Below are 13 point defects in crystals that contain gallium with their maximum gap near the Fermi level and distance to the site's neighbours. All values come from PBEsol calculations run in VASP.

```
crystal	crystal structure	defect	max. gap near the Fermi level (eV)	mean distance to neighbours (Å)
Ga2AsP	P3m1	25% S	0.37	2.461
Al5GaN6	P3m1	Mg-doped, cell of 48 atoms	3.44	2.031
YGa3N4	P3m1	In-doped, cell of 32 atoms	1.43	2.146
GaAlN2	P-4m2	O-doped, cell of 32 atoms	2.46	1.992
Ga4SnO8	C2/m	Al-doped, cell of 26 atoms	2.29	1.784
GaBAs2	R3m	Si-doped, cell of 28 atoms	0.33	2.336
GaIn2P3	P3m1	Cd-doped, +0.5% biaxial strain in the (0001) plane, cell of 24 atoms	0.43	2.521
ScGa2InO6	R3	16.7% N	1.65	2.125
Ga2O3	C2/m	25% Sn	0.58	2.038
Al4Ga3Sb3As4	R3m	Zn-doped, cell of 42 atoms	0.36	2.515
Sc2GaN3	P-3m1	Cd-doped, cell of 24 atoms	0.70	2.290
Ga4As3P	Pm	16.7% Ge	0.37	2.421
Ga3AlN4	Cm	8.33% Zn	2.15	1.990
```

Across the table the distance to the site's neighbours ranges from 1.784 Å for Al-doped Ga4SnO8 to 2.521 Å for Cd-doped GaIn2P3. Crystals with a larger distance to the site's neighbours mostly have a smaller maximum gap near the Fermi level.

Compare Cd-doped GaIn2P3 and Si-doped GaBAs2: the distance to the site's neighbours of Cd-doped GaIn2P3 is larger (2.521 Å against 2.336 Å), while its maximum gap near the Fermi level of 0.43 eV is larger than the 0.33 eV of Si-doped GaBAs2. Mg-doped Al5GaN6 and Ga2O3 with 25% Sn are almost equal in distance to the site's neighbours, 2.031 Å and 2.038 Å, while the maximum gap near the Fermi level is 3.44 eV for Mg-doped Al5GaN6 and 0.58 eV for Ga2O3 with 25% Sn.